Work function and density of states near the Fermi level of films that contain palladium

The table we put together listed the work function and density of states near the Fermi level of 6 films that contain palladium, all calculated with HISS in the unnamed code. All the crystal structures had been relaxed beforehand with PBEsol, and those were the structures the calculations used.

| crystal | crystal structure | film | work function (eV) | DOS within 0.2 eV of the Fermi level (states/eV per atom) |
|---|---|---|---|---|
| Ca5Co6Pd4Si10(100) | – | 10 Å, Pd at the surface | 4.03 | 0.34 |
| SrPdAs(11-20) | P6_3/mmc | 6.4 Å | 3.35 | 0.48 |
| Ti3Pd2Bi(101) | – | 12 Å, Bi at the surface | 4.60 | 0.53 |
| Ti2Pd(101) | – | 12 Å, Ti at the surface | 3.16 | 0.55 |
| MgTi3Pd2(101) | – | 12 Å, Mg at the surface | 3.28 | 0.58 |
| HfTi3Pd2(101) | – | 12 Å, Hf at the surface | 3.25 | 0.61 |

HfTi3Pd2(101) stood out with the highest density of states near the Fermi level of the set, 0.61 states/eV per atom, and Ca5Co6Pd4Si10(100) with the lowest density of states near the Fermi level, 0.34 states/eV per atom. We saw work function run against density of states near the Fermi level in the main, so that a higher density of states near the Fermi level usually went with a smaller work function. Ti3Pd2Bi(101) and Ca5Co6Pd4Si10(100) were among the cases that broke the trend. With 0.53 states/eV per atom, Ti3Pd2Bi(101) had a density of states near the Fermi level that was higher than the 0.34 states/eV per atom of Ca5Co6Pd4Si10(100), and still its work function of 4.60 eV was larger than the 4.03 eV of Ca5Co6Pd4Si10(100).